For 7 crystals that contain boron, the table gives the density and mean nearest-neighbour distance, as calculated with GFN1-xTB in tblite. Unlike the other columns, the mean atomic mass is not a result of the calculations but of the formula.

```
crystal    structure  mean atomic mass (u)  density (g/cm³)  mean nearest-neighbour distance (Å)
AlB5N6         P-62m                  13.8             2.23                                 1.49
AlB3P4            Cm                  22.9             2.67                                 2.04
B6SbN5          Amm2                  21.4             3.42                                 1.51
InB3P4         P-43m                  33.9             3.62                                 2.13
Al2GaBAs4         Cm                  54.3             4.52                                 2.27
B4As3P            Cm                  37.4             4.85                                 2.01
InB5As6           Cm                  51.5             5.74                                 2.08
```

- InB5As6 has the highest density in the table, 5.74 g/cm³, and AlB5N6 the lowest, 2.23 g/cm³.
- Crystals with a higher mean atomic mass mostly have a higher density as well.
- Counterexample: AlB3P4 and B6SbN5. Mean atomic mass: 22.9 u and 21.4 u. Density: 2.67 g/cm³ and 3.42 g/cm³. So AlB3P4 has the higher mean atomic mass and yet the lower density.
- AlB3P4 is less dense than B6SbN5 because its atoms occupy more space (14.3 Å³ against 10.4 Å³ per atom). This outweighs the higher mean atomic mass of AlB3P4.
- Mean density: 5.04 g/cm³ for the 3 crystals that contain arsenic, 2.98 g/cm³ for the rest.